Point defects in crystals that contain calcium, calculated substitution energy, distance to the site's neighbours and change in volume per atom

For 6 point defects in crystals that contain calcium we calculated the substitution energy, distance to the site's neighbours and change in volume per atom with MACE-MPA-0+D3(BJ) in MACE. The values are set out in the following table.

```json
[
  {"crystal": "Ca3SnO", "crystal structure": "Pm-3m", "defect": "Bi-doped, cell of 40 atoms", "substitution energy (eV)": 0.02, "mean distance to neighbours (Å)": 3.460, "change in volume (%)": 0.176},
  {"crystal": "Ca3GeO", "crystal structure": "Pm-3m", "defect": "As-doped, cell of 40 atoms", "substitution energy (eV)": -0.73, "mean distance to neighbours (Å)": 3.383, "change in volume (%)": -0.465},
  {"crystal": "Ca2NCl", "crystal structure": "R-3m", "defect": "Ge-doped, cell of 28 atoms", "substitution energy (eV)": 3.41, "mean distance to neighbours (Å)": 2.720, "change in volume (%)": 6.217},
  {"crystal": "CsCaH3", "crystal structure": "R-3m", "defect": "Na-doped, −1% biaxial strain in the (111) plane, cell of 35 atoms", "substitution energy (eV)": 2.51, "mean distance to neighbours (Å)": 2.320, "change in volume (%)": 0.987},
  {"crystal": "Ca2Ga2O5", "crystal structure": "Ima2", "defect": "P-doped, cell of 36 atoms", "substitution energy (eV)": 6.48, "mean distance to neighbours (Å)": 2.271, "change in volume (%)": 6.569},
  {"crystal": "CaGeN2", "crystal structure": "I-42d", "defect": "B-doped, cell of 32 atoms", "substitution energy (eV)": 0.07, "mean distance to neighbours (Å)": 1.613, "change in volume (%)": -2.854}
]
```

For substitution energy, the extremes are P-doped Ca2Ga2O5 at 6.48 eV and As-doped Ca3GeO at −0.73 eV, the former being the highest and the latter the lowest in the table. On the whole, crystals with a larger change in volume per atom also have a higher substitution energy. Bi-doped Ca3SnO and B-doped CaGeN2 are an exception: the change in volume per atom of Bi-doped Ca3SnO is larger (0.176 % against −2.854 %), but its substitution energy of 0.02 eV is lower than that of B-doped CaGeN2 (0.07 eV). All defects are taken as neutral. Energies refer to exchange of atoms with the pure elements.